Here we compare 14 arsenic-doped crystals that contain sulfur by their substitution energy and density of states near the Fermi level. Every value comes from an r2SCAN+D3(BJ) calculation in VASP 6.6.1.

```
crystal      crystal structure                      defect  substitution energy (eV)  DOS within 0.4 eV of the Fermi level (states/eV per atom)
Pt3Te2Se2S2               P3m1  As-doped, cell of 36 atoms                     0.200                                                      0.235
Pt3Se5S                     Cm  As-doped, cell of 27 atoms                     0.223                                                      0.170
Pt3SnSe6S2                P3m1  As-doped, cell of 48 atoms                     0.443                                                      0.150
W3MoTe4S4                   Pm  As-doped, cell of 24 atoms                     1.477                                                      0.234
Sn2TeS3                   P3m1  As-doped, cell of 24 atoms                     1.581                                                      0.275
NbS2                 CdI2 type  As-doped, cell of 27 atoms                     1.643                                                      0.512
Sn2TeSeS2                   Cm  As-doped, cell of 24 atoms                     1.650                                                      0.236
TiMoSe2S2                 P3m1  As-doped, cell of 24 atoms                     1.904                                                      0.273
TaMoS4                   P-6m2  As-doped, cell of 24 atoms                     1.968                                                      0.482
NbMoS4                      Cm  As-doped, cell of 36 atoms                     2.098                                                      0.452
NbMoSe3S                  P3m1  As-doped, cell of 36 atoms                     2.217                                                      0.368
ZrPtSe2S2                 P3m1  As-doped, cell of 24 atoms                     2.452                                                      0.177
ZrTiSe2S2                   Pm  As-doped, cell of 24 atoms                     2.526                                                      0.185
TaMo3S8                  P-6m2  As-doped, cell of 36 atoms                     2.526                                                      0.188
```

As-doped NbS2 has the highest density of states near the Fermi level in the table, 0.512 states/eV per atom, while As-doped Pt3SnSe6S2 has the lowest, 0.150 states/eV per atom. The substitution energy and the density of states near the Fermi level show no clear relation in this table. With a substitution energy of 1.643 eV against 1.650 eV, As-doped NbS2 and As-doped Sn2TeSeS2 look alike, yet their densities of states near the Fermi level differ clearly: 0.512 states/eV per atom for As-doped NbS2, 0.236 states/eV per atom for As-doped Sn2TeSeS2.